# Mean nearest-neighbour distance and density of crystals of four elements

For this table we took 12 crystals of four elements and ran PET-OMat-S calculations in UPET 0.3.1 to get their mean nearest-neighbour distance and density. Mean atomic mass was taken straight from the formula rather than from the calculations.

| crystal | structure | mean nearest-neighbour distance (Å) | density (g/cm³) | mean atomic mass (u) |
|---|---|---|---|---|
| LiTiPbH6 | P4_2/mmc | 1.9138 | 4.25 | 30 |
| VGeN2F2 | Pm | 1.8964 | 4.54 | 32 |
| HfTiPb2O6 | I4/m | 2.1373 | 9.19 | 74 |
| SiGe4Sn2Pb | Pm | 2.5887 | 5.51 | 95 |
| SiGe2SnS5 | Cm | 2.3537 | 3.70 | 50 |
| AlCd3Ni3As | Pmm2 | 2.6154 | 7.87 | 77 |
| Sc2TiBiO6 | R32 | 2.0191 | 5.75 | 44 |
| Co5Pd3Si2Ge2 | Pmm2 | 2.3759 | 8.93 | 68 |
| HgPb2Te2Se | P-3m1 | 3.1160 | 8.35 | 158 |
| Hf6VSiC4 | P-6m2 | 2.3706 | 11.23 | 100 |
| K3NaCr2O8 | P-3m1 | 1.9409 | 2.64 | 27 |
| Ti6AlSiC4 | P-6m2 | 2.2234 | 4.34 | 33 |

Of all the crystals, HgPb2Te2Se had the largest mean nearest-neighbour distance, 3.1160 Å, and VGeN2F2 had the smallest mean nearest-neighbour distance, 1.8964 Å. As a tendency rather than a strict rule, the crystals with the larger mean nearest-neighbour distances also had the higher mean atomic masses. One exception was SiGe2SnS5 against HfTiPb2O6. SiGe2SnS5 had the larger mean nearest-neighbour distance (2.3537 Å against 2.1373 Å), yet its mean atomic mass was lower, 50 u against 74 u.